Shear modulus, elastic constant C44 and Debye temperature across a set of crystals of the Cu3Au type

For this report, 12 crystals of the Cu3Au type were studied. Their shear modulus, elastic constant C44 and Debye temperature, as calculated with PBEsol in GPAW, are shown in the table.

| crystal | shear modulus (GPa) | C44 (GPa) | elastic Debye temperature (K) |
|---|---|---|---|
| LiIn3 | 13.77 | 12.74 | 172.55 |
| Mg3Bi | 15.67 | 21.15 | 207.26 |
| CaPb3 | 19.04 | 23.64 | 153.41 |
| ScIn3 | 27.86 | 27.12 | 231.45 |
| ZrIn3 | 21.74 | 29.68 | 194.76 |
| LiAu3 | 34.57 | 46.44 | 199.25 |
| CuAu3 | 36.23 | 50.15 | 195.30 |
| ZrNi3 | 72.12 | 78.56 | 410.84 |
| Ni3Sn | 89.73 | 110.73 | 433.21 |
| TiPt3 | 123.55 | 155.83 | 357.33 |
| TiCo3 | 123.97 | 176.11 | 570.72 |
| PtRu3 | 208.45 | 252.15 | 512.63 |

Among these crystals, the shear modulus is highest for PtRu3 (208.45 GPa) and lowest for LiIn3 (13.77 GPa). There is a general tendency for the shear modulus and the elastic constant C44 to rise together, so a higher shear modulus usually comes with a higher elastic constant C44. An exception is ScIn3: its shear modulus is higher than that of ZrIn3 (27.86 GPa against 21.74 GPa), yet its elastic constant C44 is lower (27.12 GPa against 29.68 GPa). If the table is split, the 3 crystals that contain indium give a mean shear modulus of 21.12 GPa, and the remaining crystals give 80.37 GPa.